# Minimum direct gap, volume per atom and density for a set of crystals that contain tungsten

The minimum direct gap, volume per atom and density given here for 9 crystals that contain tungsten are calculated values (PBE, CP2K).

| crystal | structure | minimum direct gap (eV) | volume per atom (Å³) | density (g/cm³) |
|---|---|---|---|---|
| GaCuW2O8 | P2 | 0.495 | 11.06 | 7.9 |
| WN2 | Fd-3m | 0.723 | 25.85 | 4.5 |
| WMoO6 | P2_1 | 1.356 | 14.16 | 5.5 |
| WMoO6 | Pc | 1.740 | 13.89 | 5.6 |
| Zn3WPb3Sb2O14 | P321 | 2.488 | 16.18 | 6.6 |
| Cd2WMoO8 | P2 | 2.534 | 13.03 | 6.7 |
| Ba2MgWO6 | Fm-3m | 3.051 | 13.89 | 6.9 |
| WSiGeO6 | P2 | 3.385 | 18.67 | 3.8 |
| Ca2WMoO8 | I-4 | 3.633 | 13.54 | 5.0 |

Crystals with a higher density tend to have a smaller volume per atom, although not without exception. Compared with Ca2WMoO8, Zn3WPb3Sb2O14 has a higher density (6.6 g/cm³ against 5.0 g/cm³) and nevertheless a larger volume per atom (16.18 Å³ against 13.54 Å³). Since density is mean atomic mass over volume per atom, Zn3WPb3Sb2O14 is denser than Ca2WMoO8 despite its larger volume per atom: its atoms are heavier on average (63.9 u against 40.7 u). The slight overestimate of volumes that is usual for PBE leads to densities slightly below measured ones.